**Band gap and formation energy for crystals of space group C2/m that contain sulfur**

For 11 crystals of space group C2/m that contain sulfur we ran r2SCAN calculations in GPAW. The table shows the resulting band gap and formation energy. Unlike the other columns, the mean atomic mass is taken from the formula and not from the calculations.

| crystal | band gap (eV) | formation energy (eV/atom) | mean atomic mass (u) |
|---|---|---|---|
| HfTi3S8 | 0.000 | -1.48 | 48 |
| Sn4Te2SeS | 0.000 | -0.32 | 105 |
| Mg2ZnCdS4 | 1.837 | -1.18 | 44 |
| Ge6Te3Se2S | 0.285 | -0.06 | 84 |
| Sn8Se5S3 | 0.000 | -0.40 | 90 |
| NaSbS2 | 0.553 | -0.80 | 52 |
| AlGaS3 | 2.065 | -1.01 | 39 |
| Sc6As2S | 0.000 | -1.24 | 50 |
| AgPS3 | 1.572 | -0.25 | 47 |
| TiPt2SnS8 | 0.577 | -0.70 | 68 |
| ZrHfW2S8 | 0.000 | -1.15 | 74 |

If you compare pairs of crystals, the one with the larger band gap mostly has the lower mean atomic mass. An example that breaks the pattern: Ge6Te3Se2S (band gap 0.285 eV, mean atomic mass 84 u) and HfTi3S8 (band gap 0.000 eV, mean atomic mass 48 u). Although the band gap of Ge6Te3Se2S is larger, its mean atomic mass is higher. Crystals that contain selenium (3 of them) have a mean band gap of 0.095 eV, whereas the other crystals average 0.826 eV.